# Calculated band gap on the k-point mesh and net spin moment per atom of crystals that contain chromium

The band gap on the k-point mesh and net spin moment per atom shown below were not measured but calculated, with r2SCAN in VASP, for 9 crystals that contain chromium. The structures used here were not relaxed with the same method but had been relaxed beforehand with PBE+U. Gaps under 0.1 eV are given as zero. The mean atomic mass in the table is not a result of the calculations. It follows directly from the chemical formula.

```
crystal             mean atomic mass (u)  gap on the k-point mesh (eV)  net moment per atom (μB)
VCrOF5 (P1)                         26.7                          1.27                     0.167
BaSr2CrO5 (I4/mcm)                  49.4                          1.22                     0.222
Rb3Cr2O2F7 (C2/c)                   37.5                          0.65                     0.286
MnCr2Ge2O6 (Pnnm)                   36.4                          0.35                     0.273
Sr4TiCr2O10 (Imm2)                  39.0                          0.00                     0.235
CrReO4 (C2/m)                       50.4                          0.00                     0.469
CrHgO2 (Pnma)                       71.1                          0.00                     0.000
CrPd2O4 (spinel)                    47.0                          0.00                     0.000
Cr4FePbO8 (I-4m2)                   42.8                          0.00                     0.286
```

It is worth checking whether the mean atomic mass and the net spin moment per atom are related, but in this table there is no clear connection between them.

These results do not tell us whether all of the crystals can really be made. Some of them have so far appeared only in calculations.